# Point defects in crystals that contain indium and their calculated distance to the site's neighbours and maximum gap near the Fermi level

This table covers 8 point defects in crystals that contain indium. For each crystal it gives the distance to the site's neighbours and maximum gap near the Fermi level. The values come from calculations with LAK, run in VASP 6.6.1.

```
crystal    crystal structure                      defect  mean distance to neighbours (Å)  max. gap near the Fermi level (eV)
Al5InSb6                  Pm  Zn-doped, cell of 24 atoms                            2.702                                1.22
In5AsP4                  R3m                     8.33% S                            2.689                                0.73
Al3In2N5                R-3m  Ti-doped, cell of 40 atoms                            2.227                                1.99
ScAl2InN4               R-3m                    12.5% Si                            2.014                                1.96
AlIn4As5                 R3m                      25% Cd                            2.697                                0.25
In5As2P3               I-4m2                      10% Si                            2.371                                0.77
Ga2InN3                   R3  Cd-doped, cell of 24 atoms                            2.228                                1.28
In2CdO4               spinel                      25% Mg                            2.131                                1.89
```

Ti-doped Al3In2N5 has the largest maximum gap near the Fermi level in the table, at 1.99 eV. AlIn4As5 with 25% Cd has the smallest, at 0.25 eV. As a rule, a larger distance to the site's neighbours goes with a smaller maximum gap near the Fermi level in this table.

Compare Zn-doped Al5InSb6 with In5AsP4 with 8.33% S. The distance to the site's neighbours is larger for Zn-doped Al5InSb6 (2.702 Å against 2.689 Å). The maximum gap near the Fermi level is larger for Zn-doped Al5InSb6 (1.22 eV against 0.73 eV). This runs against the tendency. Zn-doped Al5InSb6 has a distance to the site's neighbours of 2.702 Å, close to the 2.697 Å of AlIn4As5 with 25% Cd. Its maximum gap near the Fermi level of 1.22 eV is clearly apart from the 0.25 eV of AlIn4As5 with 25% Cd. The 3 crystals that contain arsenic have a mean maximum gap near the Fermi level of 0.58 eV. The remaining crystals have a mean of 1.67 eV.